# Reading a table of mean nearest-neighbour distance and net spin moment per atom for crystals of three elements

Each row of the table is one of 17 crystals of three elements, and the columns give the mean nearest-neighbour distance and net spin moment per atom. These values were obtained by calculation with PBEsol in SIESTA.

```
crystal      structure  mean nearest-neighbour distance (Å)  net moment per atom (μB)
KCoF3           P4/mmm                               2.1789                      0.00
HfVP2             Imm2                               2.4512                      0.00
Al2CoRh         P4/mmm                               2.4993                      0.04
LiNiO2            Imma                               1.9408                      0.06
AlCo4Ge3            R3                               2.3596                      0.12
ZrV3N4            Cmmm                               2.0766                      0.13
VRh2Sn          I4/mmm                               2.7274                      0.31
KRuF6             R-3m                               1.9955                      0.38
NaNiF3            Cmcm                               2.0500                      0.40
MnCoSn4           I422                               2.7331                      0.46
CaCoO2          P4/mmm                               2.0274                      0.48
NbCrO4            Imm2                               1.8698                      0.50
FeWSn2            P2_1                               2.6517                      0.52
NaFeF3            Cmcm                               2.1011                      0.80
MnAlCu2        Heusler                               2.5377                      0.87
TiCr3N4          Pm-3m                               2.0669                      0.93
MnNiSb    half-Heusler                               2.5265                      1.33
```

The 3 crystals that contain manganese have a mean net spin moment per atom of 0.89 μB. For the others the mean is 0.33 μB. Plotting mean nearest-neighbour distance against net spin moment per atom for these crystals would give no clear trend.